# Crystals of space group Cm: band gaps

GPAW calculations with rSCAN give the band gaps of the 15 crystals of space group Cm listed here. Geometries come from an earlier relaxation with PBEsol. Unlike the other columns, the mean atomic mass is fixed by the formula alone.

| crystal | mean atomic mass (u) | band gap (eV) |
|---|---|---|
| Na4SiGeO6 | 24.1 | 3.968 |
| Al3InB2P6 | 33.6 | 0.600 |
| Sc3InO6 | 34.6 | 4.250 |
| Al2GaP3 | 36.1 | 1.914 |
| Ga3InO6 | 42.0 | 2.260 |
| AlGaIn2O6 | 42.2 | 2.390 |
| Ba3TiAl2O8 | 45.8 | 2.636 |
| AlGaInP3 | 50.7 | 1.827 |
| Ga6AsP5 | 54.0 | 1.802 |
| Ba3HfAl2O8 | 55.2 | 3.231 |
| Ge4TeSeS2 | 70.2 | 0.431 |
| TaNb5AsP5 | 72.9 | 0.000 |
| SiGeSn2 | 84.5 | 0.000 |
| MnCdTe2 | 105.6 | 1.594 |
| SiGe3Pb2 | 110.1 | 0.000 |

Band gap and mean atomic mass tend to move in opposite directions across the table. An exception is Ba3HfAl2O8: its band gap is larger than that of Al3InB2P6 (3.231 eV against 0.600 eV), yet its mean atomic mass is higher (55.2 u against 33.6 u). The 6 crystals that contain oxygen have a mean band gap of 3.123 eV, against 0.908 eV for the rest. Such calculations do not show whether all of these crystals can be made, and some exist only on paper.